# Electron affinity, band gap, surface energy and mean nearest-neighbour distance for a set of films that contain bromine

Listed below are the electron affinity, band gap, surface energy and mean nearest-neighbour distance of 8 films that contain bromine. All values were obtained from calculations with PBEsol in VASP 6.6.1.

```
crystal,crystal structure,film,electron affinity (eV),band gap (eV),surface energy (J/m²),mean nearest-neighbour distance (Å)
Li5BrCl4(010),Immm,5.1 Å,1.410,4.901,0.1,2.443
K2BrCl(11-20),R-3m,4.5 Å,1.538,4.342,0.2,2.997
CaBrCl(110),P2/m,3.5 Å,2.286,4.140,0.3,2.697
NaBr(110),rock salt,8.4 Å,2.346,3.694,0.3,2.862
RbInBr4(010),P2_1/c,10.8 Å,4.455,2.296,0.0,2.688
CsPbBr3(100),I4/mcm,4.1 Å,3.957,1.870,0.2,3.027
Cs2SeBr6(111),Fm-3m,18.5 Å,4.273,1.855,0.1,2.834
LiCrPBr(11-20),P3m1,7.0 Å,4.450,0.170,0.7,2.343
```

The values of the electron affinity and of the mean nearest-neighbour distance show no evident relation to each other in this table.